The table below lists the work function and density of states near the Fermi level of 8 films with (100) faces, all calculated with r2SCAN+SOC in the unnamed plane-wave code. The atomic positions and cells were relaxed with r2SCAN first, and the calculations here were run on those structures.

```
crystal        crystal structure    film  work function (eV)  DOS within 0.2 eV of the Fermi level (states/eV per atom)
La4InTe3(100)             I4/mmm   9.6 Å                3.05                                                      0.468
ThBi2(100)                P4/nmm  11.3 Å                3.98                                                      0.540
BaMg2Ge2(100)             I4/mmm   4.6 Å                2.63                                                      0.301
BaIrGe(100)               P4/nmm   6.3 Å                2.38                                                      0.465
MgPd2Pt5(100)             I4/mmm   9.7 Å                5.12                                                      1.071
KHg2(100)                   Imma  10.2 Å                2.99                                                      0.504
WSiGe(100)                  I4mm   6.5 Å                4.95                                                      0.668
Nb5W2(100)                I4/mmm   8.0 Å                3.75                                                      0.925
```

There is a general tendency for the density of states near the Fermi level to be higher where the work function is larger, with some exceptions. La4InTe3(100) and KHg2(100) go against it. The work function of La4InTe3(100) is larger than that of KHg2(100) (3.05 eV and 2.99 eV), but the density of states near the Fermi level of La4InTe3(100) is lower: 0.468 states/eV per atom compared with 0.504 states/eV per atom.